This table collects the surface energy and mean nearest-neighbour distance of 7 films with (001) faces that contain cadmium. Each value was calculated in MACE with MACE-MPA-0.

```json
[
  {"crystal": "CdSb(001)", "crystal structure": "Pbca", "film": "8.7 Å", "surface energy (J/m²)": 0.261, "mean nearest-neighbour distance (Å)": 2.8478},
  {"crystal": "CdAs(001)", "crystal structure": "Pbca", "film": "8.2 Å", "surface energy (J/m²)": 0.371, "mean nearest-neighbour distance (Å)": 2.5833},
  {"crystal": "CdO(001)", "crystal structure": "rock salt", "film": "11.8 Å", "surface energy (J/m²)": 0.518, "mean nearest-neighbour distance (Å)": 2.3826},
  {"crystal": "Cd2Ni3Sn2(001)", "crystal structure": "C2/m", "film": "14.7 Å", "surface energy (J/m²)": 0.796, "mean nearest-neighbour distance (Å)": 2.5773},
  {"crystal": "Y2ZrCdO6(001)", "crystal structure": "P2_1/c", "film": "5.8 Å", "surface energy (J/m²)": 1.008, "mean nearest-neighbour distance (Å)": 2.0873},
  {"crystal": "CdSnO3(001)", "crystal structure": "Pnma", "film": "8.2 Å", "surface energy (J/m²)": 1.082, "mean nearest-neighbour distance (Å)": 2.1140},
  {"crystal": "Hf2Cd(001)", "crystal structure": "I4/mmm", "film": "13.7 Å", "surface energy (J/m²)": 2.518, "mean nearest-neighbour distance (Å)": 3.0711}
]
```

No clear trend connects the mean nearest-neighbour distance with the surface energy among these crystals. Of all entries, Hf2Cd(001) shows the highest surface energy and CdSb(001) the lowest, with values of 2.518 J/m² and 0.261 J/m².